**Calculated elastic constant C44, elastic constant C33 and Young's modulus of crystals of space group P-4m2**

Here we give the elastic constant C44, elastic constant C33 and Young's modulus of 12 crystals of space group P-4m2. The values come from PET-OMat-S calculations in UPET.

```
crystal,C44 (GPa),C33 (GPa),Young's modulus (GPa)
Na2MnCoAs2,24.6,53.0,66
KNbCuN2,4.2,79.8,54
Li2MnCoAs2,25.7,95.3,86
VGeSnC,21.3,115.0,49
Si7C,79.0,175.5,161
TiAl3Co3W,83.5,193.2,130
MnFeCo3Ni3,134.1,225.0,210
TiV3Mo8,58.3,242.3,135
V3Ga2Fe3N2,40.5,286.9,177
Zr2HfWO8,54.8,302.4,242
Sc2Fe3Ru3C2,80.4,334.6,248
BiVO4,39.0,429.6,215
```

The Young's modulus is highest for Sc2Fe3Ru3C2 (248 GPa) and lowest for VGeSnC (49 GPa). In most cases, a crystal with a higher Young's modulus also has a higher elastic constant C33. This is a tendency, not a law. Compare Na2MnCoAs2 and VGeSnC: Young's modulus 66 GPa and 49 GPa, elastic constant C33 53.0 GPa and 115.0 GPa. Here the crystal with the higher Young's modulus has the lower elastic constant C33, against the trend. Split the table in two. The 3 crystals that contain iron have a mean Young's modulus of 212 GPa. The remaining ones average 126 GPa.